# Crystals of three elements: elastic constant C33, Debye temperature and bulk modulus

Using MACE-MPA-0 in MACE 0.3.16, I worked out the elastic constant C33, Debye temperature and bulk modulus for 13 crystals of three elements, and these calculated values make up the table below.

| crystal | structure | C33 (GPa) | elastic Debye temperature (K) | bulk modulus (GPa) |
|---|---|---|---|---|
| LuZrHf2 | P-6m2 | 135 | 224.08 | 78.9 |
| ZrHfO4 | R-3m | 304 | 500.80 | 238.8 |
| Ti4AlN5 | R-3m | 472 | 845.35 | 238.4 |
| Ga2SbAs | P-4m2 | 77 | 254.14 | 50.9 |
| TaVC2 | P-3m1 | 612 | 613.66 | 324.4 |
| AlGaSe3 | R3c | 105 | 241.65 | 63.0 |
| TaSiN2 | P3m1 | 227 | 473.63 | 219.0 |
| Zr2Hf3N5 | R-3m | 393 | 500.92 | 263.5 |
| Nb2Co3Ir3 | P-4m2 | 434 | 422.47 | 287.2 |
| Fe2SiGe | P-6m2 | 291 | 516.99 | 155.4 |
| GdAlHg | P6_3/mmc | 65 | 249.15 | 63.2 |
| MnPtGe | P4_2/mmc | 175 | 202.35 | 121.2 |
| FeCuSe2 | P3m1 | 102 | 175.48 | 54.9 |

There is a general tendency for the elastic constant C33 to be higher where the Debye temperature is higher. Ga2SbAs and MnPtGe are a case where the tendency fails, since Ga2SbAs has the higher Debye temperature (254.14 K compared with 202.35 K) but an elastic constant C33 that is lower (77 GPa compared with 175 GPa). A further exception is found with Fe2SiGe and Nb2Co3Ir3. Here Fe2SiGe has the higher Debye temperature (516.99 K against 422.47 K), yet its elastic constant C33 is lower than that of Nb2Co3Ir3 (291 GPa against 434 GPa). Taking the 3 crystals that contain nitrogen on their own gives a mean Debye temperature of 606.63 K, while the rest of the table averages 340.08 K. Of the crystals in the table, Ti4AlN5 has the highest Debye temperature (845.35 K) and FeCuSe2 has the lowest Debye temperature (175.48 K).